### Elastic constant C11 and elastic constant C12 of crystals of space group F-43m

Using VASP with PBEsol, we computed the elastic constant C11 and elastic constant C12 of 10 crystals of space group F-43m. The table summarizes the results. Not all of these crystals are necessarily possible to make, since some exist only on paper, and calculations of this kind cannot decide this.

```
crystal,C11 (GPa),C12 (GPa)
Li2InCd,54,35.65
MnCoIrSi,327,218.45
TiAlCuW,192,149.63
GeCO4,180,143.92
Li2CdIr,89,81.89
MgTiGaIr,191,146.48
ZrSiO4,125,98.83
TiSi5N8,450,204.17
HfSi5N8,403,210.87
ZrSi5N8,389,209.72
```

Of all entries, MnCoIrSi has the highest elastic constant C12, at 218.45 GPa, and Li2InCd the lowest, at 35.65 GPa. Looking across the table, elastic constant C11 and elastic constant C12 mostly move together, a higher elastic constant C11 usually meaning a higher elastic constant C12. TiSi5N8 runs against this trend: its elastic constant C11 is higher than that of MnCoIrSi (450 GPa against 327 GPa), yet its elastic constant C12, at 204.17 GPa, is lower than the 218.45 GPa of MnCoIrSi. In the series TiSi5N8 204.17 GPa, ZrSi5N8 209.72 GPa, HfSi5N8 210.87 GPa, each step down the group brings a rise in elastic constant C12.